**Results for point defects in crystals that contain arsenic: change in volume per atom, distance to the site's neighbours and maximum gap near the Fermi level**

Using VASP 6.6.1 with r2SCAN, we calculated the change in volume per atom, distance to the site's neighbours and maximum gap near the Fermi level of 12 point defects in crystals that contain arsenic. The table summarizes the values.

| crystal | crystal structure | defect | change in volume (%) | mean distance to neighbours (Å) | max. gap near the Fermi level (eV) |
|---|---|---|---|---|---|
| B3As2P | Imm2 | Ge-doped, cell of 30 atoms | -0.057 | 2.075 | 1.18 |
| Al3BAs4 | R3m | Zn-doped, cell of 32 atoms | -0.434 | 2.411 | 0.57 |
| K3Ag3As2 | R-3m | Si-doped, cell of 32 atoms | 0.012 | 2.501 | 1.00 |
| Al4Ga2AsP5 | Cm | Sn-doped, cell of 36 atoms | 1.074 | 2.540 | 1.75 |
| Al2Ga3As2P3 | Cm | Sn-doped, cell of 30 atoms | 1.849 | 2.571 | 1.66 |
| Al3Sb2As | P3m1 | Se-doped, cell of 36 atoms | -0.684 | 2.578 | 0.78 |
| AlIn3As2P2 | Cmm2 | S-doped, cell of 32 atoms | 0.253 | 2.600 | 1.00 |
| Al2In3As4P | R3m | Se-doped, cell of 30 atoms | 0.685 | 2.602 | 0.57 |
| AlGa4AsP4 | R3m | Pb-doped, cell of 30 atoms | 3.050 | 2.672 | 0.87 |
| Ga3AgAs2Se2 | P-4m2 | Ca-doped, cell of 32 atoms | 2.801 | 2.806 | 0.41 |
| AlIn2SbAs2 | Imm2 | 10% Te | 2.655 | 2.857 | 0.33 |
| Al3GaSb3As | R3m | Pb-doped, cell of 32 atoms | 2.411 | 2.904 | 0.31 |

Of the crystals in the table, Pb-doped Al3GaSb3As has the largest distance to the site's neighbours, at 2.904 Å, and Ge-doped B3As2P has the smallest, at 2.075 Å. In most cases, a larger change in volume per atom goes together with a larger distance to the site's neighbours. Comparing Si-doped K3Ag3As2 with Se-doped Al3Sb2As shows an exception. The change in volume per atom of Si-doped K3Ag3As2 is larger (0.012 % against -0.684 %), while its distance to the site's neighbours is smaller (2.501 Å against 2.578 Å). Averaged over the 3 crystals that contain antimony, the distance to the site's neighbours is 2.780 Å, compared with 2.531 Å for the rest.